### Calculated band gaps of crystals of space group Ima2

For 6 crystals of space group Ima2, the band gaps were obtained from LDA calculations carried out with Quantum ESPRESSO 7.5, and the results are collected in the following table. The underlying structures are those obtained from an earlier relaxation with PBE. The mean atomic mass is not a result of the calculations but follows directly from the chemical formula. As is usual for LDA, the calculated band gaps are likely smaller than measured ones.

| crystal | band gap (eV) | mean atomic mass (u) |
|---|---|---|
| Al2CO | 0.00 | 20.5 |
| MoSiC2 | 0.00 | 37.0 |
| BaNa2Si4 | 0.97 | 42.2 |
| Sr2In2O5 | 0.89 | 53.9 |
| Ba2In2O5 | 0.80 | 64.9 |
| Cs2BaSi4 | 1.09 | 73.6 |

A larger band gap is usually accompanied by a higher mean atomic mass in this table. An exception is BaNa2Si4 compared with Ba2In2O5. Its band gap is larger: 0.97 eV versus 0.80 eV. Its mean atomic mass is lower: 42.2 u versus 64.9 u. The 3 crystals that contain barium have a mean band gap of 0.95 eV, compared with 0.30 eV for the others.